This table holds 14 films that contain iron. Its columns give the net spin moment per atom and density of states near the Fermi level. All values came from WC calculations in FLEUR. A prior relaxation with PBEsol supplied the crystal structures.

| crystal | crystal structure | film | net moment per atom (μB) | DOS within 0.2 eV of the Fermi level (states/eV per atom) |
|---|---|---|---|---|
| Fe3Ni(111) | Cu3Au type | 4.0 Å | 2.216 | 1.16 |
| Fe3Pt(111) | Cu3Au type | 8.5 Å | 2.111 | 1.24 |
| Fe2CoNi(100) | Pmma | 3.5 Å | 2.035 | 1.43 |
| Fe5Co3Ru2(110) | – | 10 Å, Ru at the surface | 1.945 | 1.06 |
| FeCo2(001) | – | 8 Å, Fe at the surface | 1.931 | 1.05 |
| Fe5Ni2(100) | C2/m | 12.2 Å | 1.923 | 1.13 |
| FeNi(110) | P4/mmm | 3.5 Å | 1.786 | 0.98 |
| MnFe2(001) | Fmmm | 11.9 Å | 1.685 | 1.25 |
| FePt(110) | – | 8 Å, Fe at the surface | 1.681 | 1.11 |
| MgFe2O3(001) | – | 13 Å, Fe at the surface | 1.321 | 0.53 |
| CrFe2(10-10) | – | 10 Å, Fe at the surface | 1.286 | 1.08 |
| AlGa2Fe4(001) | – | 10 Å, Ga at the surface | 1.151 | 0.69 |
| Fe2O3(10-11) | R-3c | 7.8 Å | 0.784 | 0.62 |
| Al3Fe2Ni5(110) | – | 10 Å, Fe at the surface | 0.700 | 0.76 |

Of all the crystals, Fe3Ni(111) reached the largest net spin moment per atom: 2.216 μB. Al3Fe2Ni5(110) had the smallest net spin moment per atom: 0.700 μB. A higher density of states near the Fermi level generally went with a larger net spin moment per atom. This was a tendency, not a strict rule.

The tendency failed for MnFe2(001) and Fe5Co3Ru2(110). MnFe2(001) had a higher density of states near the Fermi level (1.25 states/eV per atom against 1.06 states/eV per atom). But its net spin moment per atom of 1.685 μB was smaller than the 1.945 μB of Fe5Co3Ru2(110). FePt(110) and FeCo2(001) also broke the trend. The density of states near the Fermi level of FePt(110) was 1.11 states/eV per atom, and that of FeCo2(001) was 1.05 states/eV per atom. So FePt(110) had the higher density of states near the Fermi level. Even so, its net spin moment per atom of 1.681 μB was smaller than the 1.931 μB of FeCo2(001). The 3 crystals that contain cobalt had a mean net spin moment per atom of 1.970 μB. The others averaged 1.513 μB.